We calculated the density of states at the Fermi level and density of 8 crystals that contain sulfur with LDA, using CP2K. The results are listed below. The mean atomic mass was obtained from the formula and is not an output of the runs.

| crystal | mean atomic mass (u) | DOS at the Fermi level (states/eV per atom) | density (g/cm³) |
|---|---|---|---|
| TiSiS2 (Pmm2) | 35.02 | 0.19 | 3.59 |
| Ga2Te2S (R3m) | 85.34 | 0.39 | 6.11 |
| Ti2S3O (Amm2) | 34.65 | 0.07 | 3.66 |
| ScSbTe2S (R3m) | 90.80 | 0.01 | 5.77 |
| Al2Ge2Se2S3 (P3m1) | 50.37 | 0.03 | 4.35 |
| In2Te2S (R3m) | 103.38 | 0.37 | 6.48 |
| VS2 (CdI2 type) | 38.35 | 0.65 | 4.10 |
| TiMoS4 (P-6m2) | 45.34 | 0.28 | 4.37 |

The density of states at the Fermi level ranges from 0.01 states/eV per atom for ScSbTe2S to 0.65 states/eV per atom for VS2. Knowing the density of states at the Fermi level of a crystal in this table tells little about its density. LDA usually gives volumes slightly smaller than measured, and so densities slightly too high.